## Calculated density, elastic constant C13, mean nearest-neighbour distance and minimum optical phonon frequency of crystals of space group P4/mmm that contain oxygen

The table below lists the density, elastic constant C13, mean nearest-neighbour distance and minimum optical phonon frequency of 14 crystals of space group P4/mmm that contain oxygen. All values were calculated with rigid-ion Morse in LAMMPS 22 Jul 2025.

```
crystal     density (g/cm³)  C13 (GPa)  mean nearest-neighbour distance (Å)  min. optical phonon at Γ (cm⁻¹)
Mg3ZnO4               4.462        109                                2.099                            145.6
SrCaGe2O6             5.637        156                                2.041                            144.5
BaSrGe2O6             6.664        158                                2.083                            134.2
MgCo3O4               5.766        107                                2.121                            125.6
BaSr2Ge3O9            6.501        158                                2.078                            112.5
Ba2TiSnO6             6.650        112                                2.173                            108.4
Ba2ZrTiO6             6.149        104                                2.178                            105.3
BaSr2Zr3O9            5.570         76                                2.255                             68.6
Ba2GeSnO6             7.153        123                                2.129                             36.4
SrZrAl2O6             5.367        142                                1.990                           -139.5
BaZrAl2O6             5.954        138                                2.003                           -144.4
Ba2ZrGeO6             6.590        116                                2.140                           -150.4
BaFe2SnO6             6.550         95                                2.085                           -163.3
SrZnO2                5.514         44                                2.406                           -234.0
```

In this table, a higher elastic constant C13 mostly goes along with a smaller mean nearest-neighbour distance. One exception is Ba2TiSnO6 compared with BaFe2SnO6: its elastic constant C13 is higher, 112 GPa against 95 GPa, but its mean nearest-neighbour distance of 2.173 Å is larger than the 2.085 Å of BaFe2SnO6. BaSrGe2O6 and BaZrAl2O6 also depart from the tendency: the elastic constant C13 is higher for BaSrGe2O6 (158 GPa) than for BaZrAl2O6 (138 GPa), whereas the mean nearest-neighbour distance is larger for BaSrGe2O6 (2.083 Å) than for BaZrAl2O6 (2.003 Å).

In the phonon table, a negative frequency stands for an imaginary one. An imaginary frequency means that the structure is not stable in this form. These results do not tell whether every crystal listed can actually be made. Some are known only from calculations.